**Crystals that contain titanium: mean nearest-neighbour distance and density**

Calculations with PBE+D3(BJ) in VASP gave the mean nearest-neighbour distance and density shown here. The table contains 11 crystals that contain titanium.

```
crystal,structure,mean nearest-neighbour distance (Å),density (g/cm³)
TiPtSe2S2,P3m1,2.473,6.4
Ti4Te3SeS4,Pm,2.495,4.9
TiTeSe,P-3m1,2.624,6.0
ZrTiTe4,C2/m,2.796,6.7
TiPt2Se4S2,Cm,2.440,7.6
Ti4TeSe3S4,P3m1,2.509,4.7
TiMo3S8,P-6m2,2.402,4.7
TiS2,Pa-3,2.436,3.6
TiBr3Cl,P2,2.387,3.8
Ti2BrN2Cl,R3m,2.227,4.3
TiCu2P2Cl2,Fmm2,2.218,3.7
```

The density ranges from 3.6 g/cm³ for TiS2 to 7.6 g/cm³ for TiPt2Se4S2. The mean nearest-neighbour distance and the density tend to rise together. Where the mean nearest-neighbour distance is larger, the density is mostly higher too. TiTeSe and TiPt2Se4S2 go against this tendency. TiTeSe has the larger mean nearest-neighbour distance of the two (2.624 Å against 2.440 Å). Yet its density is lower (6.0 g/cm³ against 7.6 g/cm³). Another exception is the pair of TiS2 and Ti2BrN2Cl. TiS2 has the larger mean nearest-neighbour distance, with 2.436 Å against 2.227 Å. Yet the density of TiS2 is lower, with 3.6 g/cm³ against 4.3 g/cm³. A mean density of 3.9 g/cm³ holds for the 3 crystals that contain chlorine. The remaining crystals give a mean of 5.6 g/cm³. TiPt2Se4S2 and TiS2 agree closely in mean nearest-neighbour distance, with 2.440 Å and 2.436 Å. They differ clearly in density, with 7.6 g/cm³ and 3.6 g/cm³.